### Crystals of two elements: volume per atom and density

For 10 crystals of two elements, the volume per atom and density below were calculated with PBEsol in VASP 6.6.1. The column for mean atomic mass is derived from the formula alone.

```
crystal   structure  volume per atom (Å³)  density (g/cm³)  mean atomic mass (u)
AgI2          P-4m2                 33.99              5.9                   121
BiN       NiAs type                 16.74             11.1                   111
GeSn2      fluorite                 26.90              6.4                   103
Fe2Pt     CdI2 type                 11.87             14.3                   102
ZrTi         P4/mmm                 19.46              5.9                    70
Ti3Nb    Cu3Au type                 16.90              5.8                    59
Si3Ge5           P1                 21.61              4.3                    56
ScAl3        I4/mmm                 17.43              3.0                    31
MgSi3        I4/mmm                 15.52              2.9                    27
LiF        P6_3/mmc                  9.38              2.3                    13
```

The highest density belongs to Fe2Pt, the lowest to LiF. Crystals with a higher density mostly have a higher mean atomic mass. Fe2Pt runs against this: its density is higher than that of AgI2 (14.3 g/cm³ against 5.9 g/cm³), but its mean atomic mass is lower (102 u against 121 u). Despite heavier atoms, AgI2 has the lower density. Each atom occupies 33.99 Å³ against 11.87 Å³ for Fe2Pt, and since density is mean atomic mass over volume per atom, the larger volume explains the result.